For this table we calculated the longitudinal speed of sound, Fermi velocity and lattice parameter a of 8 crystals with the antifluorite structure, using optB86b-vdW as implemented in VASP. The mean atomic mass column needs no calculation of its own, since the formula fixes it.

| crystal | longitudinal speed of sound (km/s) | mean Fermi velocity (×10⁵ m/s) | mean atomic mass (u) | a (Å) |
|---|---|---|---|---|
| Al2Ni | 6.7 | 8.96 | 37.6 | 5.658 |
| Al2Cu | 6.5 | 11.38 | 39.2 | 5.760 |
| Co2P | 7.3 | 4.86 | 49.6 | 5.132 |
| Al2Ru | 6.0 | 7.70 | 51.7 | 5.844 |
| Rh2As | 5.5 | 7.74 | 93.6 | 5.709 |
| Rh2Sb | 4.9 | 6.92 | 109.2 | 6.005 |
| Ga2Pt | 3.7 | 9.97 | 111.5 | 5.964 |
| Ga2Au | 3.2 | 11.19 | 112.1 | 6.145 |

- The longitudinal speed of sound spans from 3.2 km/s for Ga2Au up to 7.3 km/s for Co2P.
- The longitudinal speed of sound mostly runs against the mean atomic mass: when the mean atomic mass is higher, the longitudinal speed of sound is usually lower.
- The trend does not hold for Co2P and Al2Ni. Co2P has a higher mean atomic mass than Al2Ni (49.6 u and 37.6 u). Its longitudinal speed of sound of 7.3 km/s is still higher than the 6.7 km/s of Al2Ni.
- Of the crystals in the table, 3 contain aluminium. Their mean longitudinal speed of sound is 6.4 km/s, while the rest average 4.9 km/s.